We calculate the surface energy and mean nearest-neighbour distance of 10 films with (100) faces that contain tin with PBEsol in VASP, and the following table reports the results.

| crystal | crystal structure | film | surface energy (J/m²) | mean nearest-neighbour distance (Å) |
|---|---|---|---|---|
| SnO2(100) | Pbcn | 4.7 Å | 1.6 | 1.9842 |
| NiCu2Sn(100) | Pmmn | 6.4 Å | 1.3 | 2.5583 |
| SnSiO4(100) | Pmn2_1 | 4.4 Å | 1.8 | 1.7383 |
| Ag3Sn(100) | Pmmn | 7.1 Å | 0.8 | 2.9102 |
| Sn(100) | I4/mmm | 7.9 Å | 0.6 | 3.1971 |
| LaCu2Sn2(100) | P4/nmm | 6.7 Å | 1.1 | 2.7149 |
| PbSnS2(100) | C2/m | 14.4 Å | 0.5 | 2.7596 |
| Al3Sn(100) | I4/mmm | 4.3 Å | 0.7 | 2.8753 |
| SnSb(100) | Pmna | 9.0 Å | 0.4 | 2.9875 |
| CuAgAu2Sn2(100) | Immm | 4.0 Å | 0.8 | 2.6577 |

- A higher surface energy tends to go with a smaller mean nearest-neighbour distance in this table.
- Ag3Sn(100) and PbSnS2(100) depart from the trend. With a surface energy of 0.8 J/m², Ag3Sn(100) exceeds PbSnS2(100) (0.5 J/m²), yet the mean nearest-neighbour distance of Ag3Sn(100), 2.9102 Å, is larger than that of PbSnS2(100), 2.7596 Å.
- Among these crystals, Sn(100) has the largest mean nearest-neighbour distance, 3.1971 Å, and SnSiO4(100) the smallest, 1.7383 Å.